The table below lists the volume per atom, maximum zone-centre phonon frequency without LO shift and minimum optical phonon frequency of 10 crystals of three elements, all calculated with PET-MAD-S 1.6+D3(BJ) in UPET.

```
crystal,volume per atom (Å³),"max. phonon at Γ, no LO shift (cm⁻¹)",min. optical phonon at Γ (cm⁻¹)
ZnSnO3 (R3m),11.66,600.1,130
TaNbP2 (Imm2),15.57,373.1,152
AuBiBr4 (Cmmm),33.10,184.3,-48
TiSnSe4 (P3m1),24.26,298.5,21
Cs2SnI6 (Fm-3m),43.03,160.7,12
Sb2Te2S (R3m),29.52,234.2,54
NaSbF4 (R-3m),13.93,439.2,-130
GeSnS4 (P2/m),21.29,378.6,90
Cd6SeS5 (P3m1),25.50,303.4,22
GaAlAs2 (R3m),22.51,368.6,67
```

On the whole, crystals with a higher maximum zone-centre phonon frequency without LO shift have a smaller volume per atom, though the rule is not strict. The comparison of GeSnS4 with TaNbP2 goes against the trend. With 378.6 cm⁻¹ to 373.1 cm⁻¹, GeSnS4 has the higher maximum zone-centre phonon frequency without LO shift, but with 21.29 Å³ to 15.57 Å³, its volume per atom is the larger of the two.

Some of the phonon frequencies in the table are listed as negative. These are imaginary frequencies, and they show that the structure is not stable as it stands.